## Computed maximum shift of a host atom and maximum atomic spin moment of selected point defects in crystals that contain nitrogen

The table lists the maximum shift of a host atom and maximum atomic spin moment of 8 point defects in crystals that contain nitrogen, calculated with PBE+D3(BJ) in VASP 6.6.1.

| crystal | crystal structure | defect | max. shift of a host atom (Å) | max. spin moment of an atom (μB) |
|---|---|---|---|---|
| AlBN2 | Cm | B vacancy (site 1 of 3), cell of 35 atoms | 0.31 | 0.5 |
| HfNCl | R-3m | Hf vacancy, cell of 23 atoms | 0.15 | 0.3 |
| ZrHfN2Cl2 | R3m | Zr vacancy, cell of 23 atoms | 0.15 | 0.3 |
| Hf2BrN2Cl | R3m | Hf vacancy (site 2 of 2), cell of 23 atoms | 0.17 | 0.3 |
| Zn2NCl | P3m1 | Zn vacancy (3-fold site), +2% biaxial strain in the (0001) plane, cell of 35 atoms | 0.33 | 0.3 |
| Al2GaB3P3N3 | P-62m | P vacancy, cell of 35 atoms | 0.11 | 0.1 |
| GaBPN | P-6m2 | P vacancy, cell of 35 atoms | 0.05 | 0.1 |
| AlBPN | P-6m2 | B-on-P antisite, cell of 48 atoms | 0.13 | 0.0 |

The largest maximum shift of a host atom in the table is found for the Zn vacancy in Zn2NCl (0.33 Å), the smallest for the P vacancy in GaBPN (0.05 Å). On the whole, the maximum atomic spin moment is larger where the maximum shift of a host atom is larger, although the tendency is not strict. An exception is seen for the B-on-P antisite in AlBPN and the P vacancy in GaBPN: the B-on-P antisite in AlBPN has the larger maximum shift of a host atom of the two (0.13 Å against 0.05 Å), yet its maximum atomic spin moment is smaller (0.0 μB against 0.1 μB). A mean maximum shift of a host atom of 0.10 Å is obtained for the 3 crystals that contain phosphorus, compared with 0.22 Å for the rest.